We calculated the band gap, ionisation energy and electron affinity of 9 films that contain oxygen with r2SCAN+rVV10 in the unnamed plane-wave code and give the results in the table. The crystal structures were relaxed beforehand with r2SCAN, a different method from the one used for these values.

| crystal | crystal structure | film | band gap (eV) | ionisation energy (eV) | electron affinity (eV) |
|---|---|---|---|---|---|
| CrIn2TeO8(010) | Cmmm | 3.4 Å | 0.25 | 6.4 | 6.1 |
| NbVO4(110) | I4_1md | 9.4 Å | 0.43 | 5.7 | 5.2 |
| NbNiO4(001) | P2/c | 5.0 Å | 0.57 | 7.1 | 6.5 |
| Ba2FeBiO6(110) | Fm-3m | 8.7 Å | 0.99 | 5.1 | 4.1 |
| TaVO5(010) | P2_1/m | 9.3 Å | 1.51 | 6.7 | 5.2 |
| TaCrO4(110) | I4_1md | 4.6 Å | 1.80 | 6.6 | 4.8 |
| PbSO3(010) | P2_1/m | 8.0 Å | 2.85 | 6.2 | 3.3 |
| CdHClO(11-20) | P6_3mc | 7.3 Å | 3.56 | 7.4 | 3.9 |
| AlGaO3(010) | Cc | 8.4 Å | 3.68 | 7.4 | 3.7 |

On the whole, the electron affinity falls as the band gap rises: where the band gap is larger, the electron affinity tends to be smaller. Compare NbNiO4(001) and CrIn2TeO8(010): the band gap is 0.57 eV for NbNiO4(001) and 0.25 eV for CrIn2TeO8(010), while the electron affinity is 6.5 eV and 6.1 eV. So here the larger band gap goes with the larger electron affinity. The electron affinity ranges from 3.3 eV for PbSO3(010) up to 6.5 eV for NbNiO4(001).